Listed below are 12 crystals of three elements. Their elastic constant C11, maximum zone-centre phonon frequency without LO shift and elastic constant C33 were calculated in MACE with MACE-MPA-0. The mean atomic mass is not calculated but taken from the formula.

| crystal | mean atomic mass (u) | C11 (GPa) | max. phonon at Γ, no LO shift (cm⁻¹) | C33 (GPa) |
|---|---|---|---|---|
| BaLiP (P-62m) | 58.4 | 43.3 | 257.12 | 77.9 |
| Sr4Bi2O (I4/mmm) | 112.1 | 79.2 | 241.78 | 76.7 |
| SrMnIn2 (I4/mmm) | 93.0 | 69.7 | 155.29 | 30.1 |
| MnPtAs (P4_2/mmc) | 108.3 | 162.5 | 229.52 | 189.6 |
| Co4PdPt5 (P4/m) | 131.8 | 182.7 | 211.61 | 360.8 |
| VAlCo2 (P4/mmm) | 48.9 | 194.2 | 365.27 | 219.8 |
| BaPbO2 (P4/mmm) | 94.1 | 118.3 | 255.49 | 145.1 |
| Ti7TaC4 (R3m) | 47.0 | 267.9 | 672.65 | 271.1 |
| ZrCdO3 (R-3) | 50.3 | 230.6 | 594.58 | 169.4 |
| ZnGeSe3 (R-3) | 75.0 | 90.4 | 219.71 | 19.4 |
| TaCo2Rh (P4/mmm) | 100.4 | 410.6 | 231.42 | 373.9 |
| TiSnSe (P3m1) | 81.8 | 76.0 | 234.10 | 27.0 |

- Of all entries, TaCo2Rh has the highest elastic constant C33 and ZnGeSe3 the lowest elastic constant C33, with 373.9 GPa and 19.4 GPa.
- Where elastic constant C11 is higher, elastic constant C33 is mostly higher as well.
- ZnGeSe3 and BaLiP go against this. ZnGeSe3 has the higher elastic constant C11 (90.4 GPa against 43.3 GPa) but a lower elastic constant C33 (19.4 GPa against 77.9 GPa).
- Mean elastic constant C33: 318.2 GPa for the 3 crystals that contain cobalt, 111.8 GPa for the rest.